Values of elastic constant C12, elastic constant C33 and elastic constant C44 across crystals that contain oxygen

This table holds the elastic constant C12, elastic constant C33 and elastic constant C44 for 11 crystals that contain oxygen. None of it is measured: the numbers were computed with SevenNet-0, using SevenNet.

\begin{tabular}{lrrrr}
\hline
crystal & structure & C12 (GPa) & C33 (GPa) & C44 (GPa) \\
\hline
LiAgO & P-42m & 50.54 & 50 & 3.80 \\
Rb3AgO2 & R-3c & 16.44 & 52 & 1.30 \\
Ba3SeO2 & P-3m1 & 44.71 & 87 & 30.00 \\
InAg3O2 & R-3m & 44.77 & 94 & 3.05 \\
ZrHfGe2O6 & R3m & 99.78 & 106 & 30.86 \\
CdO & wurtzite & 80.38 & 109 & 17.60 \\
BaZrO2F2 & R3m & 117.38 & 180 & 54.84 \\
Sc2O3 & R-3 & 115.36 & 193 & 59.96 \\
Sc2Zn2O5 & P6\_3/mmc & 142.98 & 227 & 41.06 \\
CuOsO3 & R-3c & 208.02 & 227 & 44.12 \\
ZrSnPb2O6 & P4/mmm & 127.72 & 283 & 61.42 \\
\hline
\end{tabular}

On the whole, the elastic constant C33 goes up as the elastic constant C44 goes up. Expect some exceptions. For BaZrO2F2 and Sc2Zn2O5 the rule breaks down. The elastic constant C44 is 54.84 GPa for BaZrO2F2 and 41.06 GPa for Sc2Zn2O5, while the elastic constant C33 is 180 GPa for BaZrO2F2 and 227 GPa for Sc2Zn2O5, so the elastic constant C33 of BaZrO2F2 is lower. The elastic constant C44 ranges from 1.30 GPa for Rb3AgO2 up to 61.42 GPa for ZrSnPb2O6.